A comparison of maximum atomic spin moment and band gap on the k-point mesh across crystals that contain vanadium

This table collects calculated maximum atomic spin moment and band gap on the k-point mesh for 9 crystals that contain vanadium. The calculations were carried out in VASP 6.6.1 with PBE+U. A gap below 0.1 eV counts as zero. It should be said that the mean atomic mass is taken from the formula and is not an output of the calculations.

```json
[
  {"crystal": "VMn2CrO6", "structure": "P2_1/m", "max. spin moment of an atom (μB)": 4.6, "gap on the k-point mesh (eV)": 0.6, "mean atomic mass (u)": 30.88},
  {"crystal": "V2Mn2FeO8", "structure": "Cmce", "max. spin moment of an atom (μB)": 4.6, "gap on the k-point mesh (eV)": 2.4, "mean atomic mass (u)": 30.43},
  {"crystal": "V5MnO9F3", "structure": "Amm2", "max. spin moment of an atom (μB)": 4.5, "gap on the k-point mesh (eV)": 1.0, "mean atomic mass (u)": 28.37},
  {"crystal": "VCr2O5", "structure": "Cmcm", "max. spin moment of an atom (μB)": 3.0, "gap on the k-point mesh (eV)": 1.2, "mean atomic mass (u)": 29.37},
  {"crystal": "Sr5V2CrO10", "structure": "Cm", "max. spin moment of an atom (μB)": 2.9, "gap on the k-point mesh (eV)": 0.8, "mean atomic mass (u)": 41.78},
  {"crystal": "CaV2Si2O8", "structure": "P-3c1", "max. spin moment of an atom (μB)": 1.9, "gap on the k-point mesh (eV)": 2.5, "mean atomic mass (u)": 25.09},
  {"crystal": "Ca4V2O7", "structure": "Cmce", "max. spin moment of an atom (μB)": 1.8, "gap on the k-point mesh (eV)": 1.2, "mean atomic mass (u)": 28.78},
  {"crystal": "RbLaVO4", "structure": "P4/nmm", "max. spin moment of an atom (μB)": 1.0, "gap on the k-point mesh (eV)": 2.0, "mean atomic mass (u)": 48.47},
  {"crystal": "NaV6O15", "structure": "Cm", "max. spin moment of an atom (μB)": 0.6, "gap on the k-point mesh (eV)": 0.0, "mean atomic mass (u)": 25.85}
]
```

The band gap on the k-point mesh ranges from 0.0 eV for NaV6O15 up to 2.5 eV for CaV2Si2O8. The maximum atomic spin moment and the band gap on the k-point mesh do not appear to be related in any obvious way here.